For a first look at crystals of space group R-3m, the table shows the densities of states near the Fermi level of 18 of them, as calculated with WC in FLEUR. Keep in mind that the structures were first relaxed with PBEsol, and only then were the values calculated with another method. The mean atomic mass in the table is not a result of the calculations. It follows directly from the chemical formula.

| crystal | DOS within 0.2 eV of the Fermi level (states/eV per atom) | mean atomic mass (u) |
|---|---|---|
| HgPt6Sn | 0.52 | 186.22 |
| AuPd | 0.65 | 151.69 |
| Pb2SO | 0.02 | 115.61 |
| Ag | 0.28 | 107.87 |
| MnFeCo3Pd3 | 0.99 | 75.86 |
| ZrHfN2 | 0.32 | 74.43 |
| AlNi2Cu4Pt | 0.51 | 74.20 |
| In2Fe4Co | 0.65 | 73.14 |
| Zr5As3C2 | 0.33 | 70.49 |
| Hf2V2WC5 | 0.32 | 70.28 |
| Al3Pt | 0.29 | 69.01 |
| TiTaC2 | 0.29 | 63.21 |
| Co5Cu3 | 1.08 | 60.66 |
| LiWO2 | 0.21 | 55.69 |
| Nb2CN | 0.32 | 52.96 |
| Al3Ru | 0.45 | 45.50 |
| AlCu | 0.33 | 45.26 |
| NaMoO2 | 0.26 | 37.73 |

For this set of crystals, there is no clear link between the density of states near the Fermi level and the mean atomic mass. A similar density of states near the Fermi level does not mean a similar mean atomic mass: HgPt6Sn and AlNi2Cu4Pt have 0.52 states/eV per atom and 0.51 states/eV per atom, but 186.22 u and 74.20 u.

Of all the crystals in the table, Co5Cu3 has the highest density of states near the Fermi level, 1.08 states/eV per atom, and Pb2SO has the lowest, 0.02 states/eV per atom. Averaged over the 3 crystals that contain cobalt, the density of states near the Fermi level is 0.91 states/eV per atom. Over all the others, it is 0.34 states/eV per atom.